The values of minimum direct gaps in this table are calculated, not measured. They come from B3LYP runs in VASP 6.6.1 for 6 crystals of space group C2 that contain oxygen. The crystal structures had been relaxed with r2SCAN before these calculations. The column of mean atomic mass comes from the formula, not from the calculations.

| crystal | minimum direct gap (eV) | mean atomic mass (u) |
|---|---|---|
| Lu2TaNbO8 | 5.672 | 62.6 |
| La2TaNbO8 | 5.846 | 56.6 |
| Y2TaNbO8 | 5.800 | 48.3 |
| Sc2TaNbO8 | 5.479 | 41.0 |
| TaNbAl2O8 | 4.731 | 38.0 |
| Si2GeO6 | 7.235 | 25.0 |

Knowing the minimum direct gap of a crystal in this table says little about its mean atomic mass.